**Crystals of space group I-4: mean nearest-neighbour distance and effective electron mass**

The table lists mean nearest-neighbour distance and effective electron mass for 10 crystals of space group I-4. All values were calculated with PBEsol in VASP.

<table>
<tr><th>crystal</th><th>mean nearest-neighbour distance (Å)</th><th>electron mass (mₑ)</th></tr>
<tr><td>BAsO4</td><td>1.51</td><td>0.671</td></tr>
<tr><td>LaPS4</td><td>2.21</td><td>0.448</td></tr>
<tr><td>BaSrHfSnO6</td><td>2.19</td><td>0.375</td></tr>
<tr><td>Al2Ga5InP8</td><td>2.37</td><td>0.317</td></tr>
<tr><td>ScAl2InN4</td><td>1.96</td><td>0.310</td></tr>
<tr><td>ZrGeSn2O8</td><td>1.93</td><td>0.277</td></tr>
<tr><td>YGaCu2S4</td><td>2.33</td><td>0.273</td></tr>
<tr><td>CaMgAlAgS4</td><td>2.37</td><td>0.253</td></tr>
<tr><td>MgCdSi2As4</td><td>2.43</td><td>0.121</td></tr>
<tr><td>AlGa4Sb5</td><td>2.65</td><td>0.019</td></tr>
</table>

Crystals with a larger mean nearest-neighbour distance tend to have a smaller effective electron mass. LaPS4 and ZrGeSn2O8 go against this. LaPS4 has the larger mean nearest-neighbour distance (2.21 Å against 1.93 Å) but the larger effective electron mass (0.448 mₑ against 0.277 mₑ). No crystal in the table exceeds BAsO4 in effective electron mass, at 0.671 mₑ. None falls below AlGa4Sb5, at 0.019 mₑ.

A calculation like this says nothing about synthesis. Some of these crystals exist only on paper.